The table summarizes PBE results from GPAW 26.7.0 for the formation energy and mean nearest-neighbour distance of 9 crystals that contain silicon. Note on the columns: the mean atomic mass is derived from the formula, not from the calculations.

| crystal | formation energy (eV/atom) | mean atomic mass (u) | mean nearest-neighbour distance (Å) |
|---|---|---|---|
| Si5Sn3 (Pm) | 0.124 | 62.07 | 2.455 |
| SiSn (zinc blende) | 0.146 | 73.40 | 2.626 |
| CoIrSi2 (P2_1) | -0.545 | 76.83 | 2.380 |
| NbSi5Ge3C3 (P3m1) | 0.337 | 40.60 | 2.075 |
| ScInSi2O7 (C2) | -2.645 | 29.81 | 1.735 |
| Si4C (C2/m) | 0.353 | 24.87 | 2.144 |
| Nb2Si2Ge3C (Fmm2) | 0.270 | 58.99 | 2.191 |
| ScNbSi2 (Pmn2_1) | -0.744 | 48.51 | 2.541 |
| Pt2Ir2SiGe (P3m1) | -0.299 | 145.89 | 2.475 |

The mean nearest-neighbour distance and the mean atomic mass tend to rise together, with a larger mean nearest-neighbour distance generally accompanied by a higher mean atomic mass. ScNbSi2 does not fit this tendency: its mean nearest-neighbour distance is larger than that of CoIrSi2 (2.541 Å against 2.380 Å), yet its mean atomic mass is lower (48.51 u against 76.83 u). Among these crystals, SiSn has the largest mean nearest-neighbour distance at 2.626 Å, while ScInSi2O7 has the smallest at 1.735 Å.